Here 17 crystals that contain cadmium are compared by their Poisson's ratio, density and elastic constant C12, each value calculated with PBEsol as implemented in the unnamed plane-wave code.

```
crystal         structure  Poisson's ratio  density (g/cm³)  C12 (GPa)
Cd6Se5S              P3m1            0.369             5.53         45
Be3CdSeS3             R3m            0.278             3.82         44
CdO              P4_2/mnm            0.429             6.34         81
Ga2CdS4               I-4            0.265             4.06         27
Be5CdTe6             P31m            0.254             5.39         37
VCdO3                P4mm            0.394             5.88         99
Cd5HgSe3S3           P3m1            0.369             5.73         45
MnCdC2O6              R-3            0.335             4.46         97
Zn3Cd2SeS4          I-4m2            0.343             4.77         36
Cd3Hg2SeS4          I-4m2            0.374             6.13         38
Zn2Cd3Te3S2           R3m            0.347             5.47         37
LaCd2Ge2            P-3m1            0.350             7.01         43
Cd2Ge        antifluorite            0.408             7.27         50
CdAg2GeSe4          I-42m            0.379             5.79         51
Cd2Si        antifluorite            0.373             6.52         53
K4CdAs2              R-3m            0.289             2.65          9
Cs4CdAsP              R3m            0.308             3.98          9
```

Of all entries, Cd2Ge shows the highest density (7.27 g/cm³), while K4CdAs2 shows the lowest (2.65 g/cm³). As a rule, though not without exceptions, a higher Poisson's ratio goes together with a higher density in this table. CdAg2GeSe4 runs against this trend. Its Poisson's ratio is higher than that of LaCd2Ge2 (0.379 against 0.350), yet its density is lower (5.79 g/cm³ against 7.01 g/cm³). We find a further exception in Cs4CdAsP and Be5CdTe6. Although Cs4CdAsP has the higher Poisson's ratio of the two, 0.308 compared with 0.254, its density (3.98 g/cm³) is lower than that of Be5CdTe6 (5.39 g/cm³). If only the 3 crystals that contain germanium are taken, the mean density is 6.69 g/cm³. Without them it is 5.05 g/cm³.